Table of mean nearest-neighbour distance, Young's modulus and density for crystals of three elements

For 8 crystals of three elements we calculated the mean nearest-neighbour distance, Young's modulus and density with PET-OMat-S, using UPET, and the results are collected in the following table.

| crystal | mean nearest-neighbour distance (Å) | Young's modulus (GPa) | density (g/cm³) |
|---|---|---|---|
| CdSnTe3 (R3m) | 3.01 | 30 | 6.622 |
| Pb4Te3S (Pm-3m) | 3.23 | 53 | 7.689 |
| Zn2TeSe (R-3m) | 2.75 | 77 | 6.447 |
| Al3BiAs2 (I-4m2) | 2.55 | 81 | 4.582 |
| HfZnCd (Pma2) | 2.79 | 124 | 10.413 |
| ZnCdO2 (P4/mmm) | 2.29 | 128 | 7.165 |
| NbFeBi (half-Heusler) | 2.64 | 175 | 10.509 |
| Sc5InN6 (R32) | 2.16 | 184 | 4.232 |

The Young's modulus spans from 30 GPa for CdSnTe3 to 184 GPa for Sc5InN6. The Young's modulus and the mean nearest-neighbour distance mostly move in opposite directions here. Pb4Te3S and CdSnTe3 go against this. Although Pb4Te3S has the higher Young's modulus of the two, 53 GPa against 30 GPa, its mean nearest-neighbour distance is larger, 3.23 Å against 3.01 Å. The 3 crystals that contain tellurium have a mean Young's modulus of 53 GPa, the others one of 138 GPa.